Let's look at 14 crystals that contain oxygen. We use VASP 6.6.1 with PBEsol to calculate their volume per atom, density and band gap, and the table sums them up. One column is not a calculated result: the mean atomic mass, which we read off the formula.

```
crystal            volume per atom (Å³)  density (g/cm³)  mean atomic mass (u)  band gap (eV)
Si3GeO8 (P2)                        8.1              4.9                    24           4.18
GeO2 (P6_3/mmc)                    20.8              2.8                    35           2.86
LaAs3O9 (C222_1)                   15.5              4.2                    39           2.98
BaTiO3 (P2_1/m)                    17.5              4.4                    47           3.92
GaCuSn2O6 (R3)                     11.4              6.8                    47           0.00
LaAl2BiO6 (Imm2)                   10.8              7.7                    50           2.89
Li2W3O9 (P-3m1)                    12.2              6.9                    51           0.00
LiTa2CuO6 (R3)                     10.7              8.2                    53           1.13
Ba2MnTeO6 (Fm-3m)                  13.6              6.7                    55           0.00
MgSn3O4 (P-1)                      17.0              5.4                    56           0.97
HfSn3O6 (P4/mmm)                   13.6              7.7                    63           1.76
TaIr2RuO8 (Cmm2)                   10.9             10.1                    66           0.00
VPbSeO2 (P4/mmm)                   15.4              7.9                    74           0.00
HfAg2PbO4 (P-6m2)                  16.3              8.5                    83           0.00
```

If we compare any two crystals, the one with the larger band gap most often has the lower mean atomic mass. Compare HfSn3O6 with GaCuSn2O6. With 1.76 eV against 0.00 eV, HfSn3O6 has the larger band gap, yet its mean atomic mass of 63 u comes out higher than the 47 u we find for GaCuSn2O6. The same thing happens with MgSn3O4 and Li2W3O9. Going from Li2W3O9 to MgSn3O4, the band gap rises from 0.00 eV to 0.97 eV, and still the mean atomic mass of MgSn3O4, at 56 u, is higher than the 51 u of Li2W3O9. We cannot tell from calculations of this kind whether each crystal here can actually be made, and some are known only on paper.